Here are the electron mean free path at 300 K, maximum zone-centre phonon frequency without LO shift and basal-plane phonon-limited resistivity at 300 K I got for 6 crystals of two elements. All values were calculated in the unnamed code with PBEsol.

| crystal | structure | electron mean free path at 300 K (nm) | max. phonon at Γ, no LO shift (cm⁻¹) | basal-plane phonon-limited resistivity at 300 K (μΩ cm) |
|---|---|---|---|---|
| NbNi3 | P6_3/mmc | 8.5 | 271 | 23.0 |
| Ta5Mo3 | P4/mmm | 8.8 | 235 | 7.9 |
| Nb5Mo3 | P4/mmm | 10.9 | 257 | 5.9 |
| Al5Mo | R32 | 11.3 | 405 | 20.1 |
| CdPd | WC type | 21.3 | 204 | 6.0 |
| Ag3Pd | I4/mmm | 58.3 | 194 | 1.9 |

There was a general tendency for a higher maximum zone-centre phonon frequency without LO shift to go with a higher basal-plane phonon-limited resistivity at 300 K. This did not hold for Nb5Mo3 compared with Ta5Mo3. With a higher maximum zone-centre phonon frequency without LO shift of 257 cm⁻¹ against 235 cm⁻¹, Nb5Mo3 still had a lower basal-plane phonon-limited resistivity at 300 K, 5.9 μΩ cm against 7.9 μΩ cm. Al5Mo had the highest maximum zone-centre phonon frequency without LO shift in the table (405 cm⁻¹), and Ag3Pd had the lowest maximum zone-centre phonon frequency without LO shift (194 cm⁻¹).